Table of work function and density of states near the Fermi level for films with (010) faces

This entry covers 15 films with (010) faces. Their work function and density of states near the Fermi level come from PBEsol calculations run in Quantum ESPRESSO.

\begin{tabular}{lrrrr}
\hline
crystal & crystal structure & film & work function (eV) & DOS within 0.2 eV of the Fermi level (states/eV per atom) \\
\hline
PdPtSi(010) & Amm2 & 14.9 Å & 4.80 & 0.25 \\
Pt2Te3Se(010) & Cm & 4.0 Å & 4.21 & 0.66 \\
TiAl2CoNi2(010) & Amm2 & 4.1 Å & 4.73 & 0.77 \\
Ti2CN(010) & C2/m & 4.5 Å & 3.80 & 0.40 \\
PtSi(010) & Pnma & 10.8 Å & 4.99 & 0.32 \\
IrWO4(010) & Cmmm & 13.4 Å & 4.88 & 0.35 \\
IrGe(010) & Pnma & 3.6 Å & 4.70 & 0.65 \\
TaNb2N3(010) & Amm2 & 7.3 Å & 4.23 & 0.55 \\
CoNiGe2(010) & Pmn2\_1 & 15.8 Å & 4.74 & 0.66 \\
CsRb(010) & – & 13 Å, Cs at the surface & 2.18 & 1.05 \\
TiW3(010) & Cmmm & 6.7 Å & 4.88 & 1.13 \\
In2AuSn2(010) & Fmm2 & 4.9 Å & 4.26 & 0.51 \\
AgS(010) & C2/c & 8.5 Å & 5.16 & 0.63 \\
CuPtSn2(010) & Pnnm & 7.0 Å & 4.20 & 0.52 \\
Ni2SiGe(010) & Pmn2\_1 & 5.3 Å & 4.74 & 0.64 \\
\hline
\end{tabular}

The highest density of states near the Fermi level belongs to TiW3(010), and the lowest to PdPtSi(010). No clear link between the work function and the density of states near the Fermi level shows up in these results. For the 3 crystals that contain silicon, the mean density of states near the Fermi level is 0.40 states/eV per atom, while the other crystals average 0.66 states/eV per atom.